Point defects in crystals that contain germanium: gap between filled and empty levels and maximum atomic spin moment

Listed below are 10 point defects in crystals that contain germanium with their gap between filled and empty levels and maximum atomic spin moment. The values were calculated in VASP at the revTPSS level. Before these calculations, all structures had been relaxed with r2SCAN.

| crystal | crystal structure | defect | gap between filled and empty levels (eV) | max. spin moment of an atom (μB) |
|---|---|---|---|---|
| Mg2SiGeN4 | I-4 | Si vacancy, cell of 39 atoms | 0.642 | 0.55 |
| GeO2 | P4_12_12 | Ge vacancy, cell of 23 atoms | 1.559 | 0.81 |
| MnGeO3 | R-3 | Au-doped, cell of 40 atoms | 0.000 | 4.47 |
| Si7Ge | P-4m2 | Co-doped, cell of 32 atoms | 0.000 | 0.67 |
| Si3Ge3N8 | P-6 | N-on-Ge antisite, cell of 28 atoms | 0.481 | 0.39 |
| K2GeF6 | P-3m1 | F interstitial, cell of 28 atoms | 2.036 | 0.59 |
| SiGe2Sn3N8 | Pm | 12.5% C | 0.286 | 0.38 |
| Si3GeO8 | C2 | Al-doped, cell of 24 atoms | 0.065 | 0.15 |
| MgGeN2 | R-3m | Ag-doped, cell of 28 atoms | 0.000 | 0.25 |
| ZrHfGe2O8 | I-4 | Sb-doped, cell of 24 atoms | 0.055 | 0.25 |

No crystal in the table had a maximum atomic spin moment above that of Au-doped MnGeO3, which was 4.47 μB, or below that of Al-doped Si3GeO8, which was 0.15 μB. The gaps between filled and empty levels did not follow the maximum atomic spin moments in any clear way.